## Survey of crystals of space group R-3m with respect to band gaps

For 6 crystals of space group R-3m, the band gaps were calculated with MS2 using GPAW. The results are collected in the following table. The geometries were taken from an earlier relaxation carried out with PBE+D3(BJ). Unlike the other columns, the mean atomic mass is derived from the formula alone and was not calculated.

```
crystal,mean atomic mass (u),band gap (eV)
Bi2Te3,160,0.25
Bi2Se3,131,0.25
Bi2S3,103,0.67
TaS2,82,0.00
MoS2,53,0.00
MgCl2,32,6.44
```

Sorting the crystals by band gap does not bring out any consistent trend in the mean atomic mass.